Listed below are the calculated net spin moment per atom and degree of spin polarisation near the Fermi level of 10 crystals of space group I4/mmm. The calculations were done with PBE in Quantum ESPRESSO 7.5. The mean atomic mass is given for reference. It depends only on the formula and was not computed.

| crystal | net moment per atom (μB) | mean atomic mass (u) | degree of spin polarisation (%) |
|---|---|---|---|
| Sr2RuO4 | 0.0 | 49 | 11.25 |
| LaMnPb2 | 1.0 | 152 | 18.42 |
| CaCo2As2 | 0.3 | 62 | 20.29 |
| ZrHf2Cr2N5 | 0.5 | 62 | 23.36 |
| YMnBi2 | 1.0 | 140 | 42.18 |
| Fe3Ni2 | 1.8 | 57 | 42.30 |
| Fe3Pt2 | 1.8 | 112 | 48.48 |
| Fe2Ni3 | 1.4 | 58 | 55.27 |
| Fe3Pd2 | 1.8 | 76 | 56.71 |
| Fe4CoPt3 | 1.8 | 108 | 61.65 |

The degree of spin polarisation near the Fermi level ranges from 11.25 % for Sr2RuO4 to 61.65 % for Fe4CoPt3. In most cases, a larger net spin moment per atom goes together with a higher degree of spin polarisation near the Fermi level. The trend does not hold for Fe3Ni2 and Fe2Ni3. Although Fe3Ni2 has the larger net spin moment per atom of the two (1.8 μB against 1.4 μB), its degree of spin polarisation near the Fermi level is lower than that of Fe2Ni3 (42.30 % against 55.27 %). Consider Fe3Ni2 42.30 %, Fe3Pd2 56.71 %, Fe3Pt2 48.48 %. Here one element is exchanged for the one below it in the same group, but the degree of spin polarisation near the Fermi level does not follow a single direction. The mean degree of spin polarisation near the Fermi level is 52.88 % for the 5 crystals that contain iron and 23.10 % for all other entries.